### Computed volume per atom, density of states near the Fermi level and formation energy of crystals of four elements

For 10 crystals of four elements, the table reports volume per atom, density of states near the Fermi level and formation energy. All entries come from r2SCAN calculations run in the unnamed code.

```
crystal,volume per atom (Å³),DOS within 0.2 eV of the Fermi level (states/eV per atom),formation energy (eV/atom)
TiMoCN (P4mm),10.01,0.54,-0.807
TaNbMoC2 (R3m),12.38,0.49,-0.528
ZrNb2RuN4 (P-6m2),10.84,0.46,-0.814
PdRu3Si3Ge (Pm),14.02,0.44,-0.516
LuYP4C4 (P4/m),15.55,0.40,0.279
HfTaMoC3 (Imm2),11.25,0.37,-0.611
ZrHf2TiN4 (C2/m),11.27,0.36,-1.894
NbRuPb2O6 (P4/mmm),12.91,0.21,-1.747
HgPb2Te2Se (I4/mmm),32.27,0.17,-0.351
Ga4As2PN (R3m),19.18,0.05,-0.279
```

Sorting by volume per atom shows a tendency: the larger the volume per atom, the higher the formation energy, with some departures. For ZrHf2TiN4 (volume per atom 11.27 Å³, formation energy -1.894 eV/atom) and TiMoCN (volume per atom 10.01 Å³, formation energy -0.807 eV/atom), the tendency fails: the larger volume per atom belongs to ZrHf2TiN4, yet its formation energy is lower. Also against the trend: NbRuPb2O6 has a larger volume per atom than HfTaMoC3 (12.91 Å³ vs. 11.25 Å³) but a lower formation energy (-1.747 eV/atom vs. -0.611 eV/atom). HfTaMoC3 and ZrHf2TiN4 have nearly the same volume per atom (11.25 Å³ and 11.27 Å³) but clearly different formation energy: -0.611 eV/atom against -1.894 eV/atom. LuYP4C4 has the highest formation energy in the table, at 0.279 eV/atom, and ZrHf2TiN4 the lowest, at -1.894 eV/atom.